The band gap, ionisation energy and mean nearest-neighbour distance of films that contain phosphorus

Below you will find 6 films that contain phosphorus. Their band gap, ionisation energy and mean nearest-neighbour distance were calculated with PBE, and CP2K was the program used.

```
crystal         crystal structure                    film  band gap (eV)  ionisation energy (eV)  mean nearest-neighbour distance (Å)
In3SbAsP(010)                Imm2                   8.9 Å          0.569                   4.650                                2.660
Al6SbAsP4(100)                  –  8 Å, Sb at the surface          1.207                   5.409                                2.373
In2PN(11-20)                 P3m1                   5.8 Å          0.541                   5.189                                2.249
Al6AsP4N(100)                   –   8 Å, N at the surface          1.384                   5.262                                2.204
InBP2(11-20)                  R3m                   7.3 Å          0.617                   5.035                                2.097
AlGa2AsPN(010)                  –  7 Å, As at the surface          1.742                   5.430                                2.062
```

Among these crystals, AlGa2AsPN(010) has the largest band gap (1.742 eV). The smallest value, 0.541 eV, is found for In2PN(11-20). As a general pattern, the band gap tends to be larger where the ionisation energy is higher. Some crystals may not follow it. Not every pair follows it. Compare Al6SbAsP4(100) and Al6AsP4N(100): the ionisation energy of Al6SbAsP4(100) is 5.409 eV, that of Al6AsP4N(100) is 5.262 eV, but for the band gap we find 1.207 eV for Al6SbAsP4(100) and 1.384 eV for Al6AsP4N(100), so the band gap of Al6SbAsP4(100) is smaller. If we average separately, the 3 crystals that contain indium reach a mean band gap of 0.576 eV, and the rest reach 1.444 eV.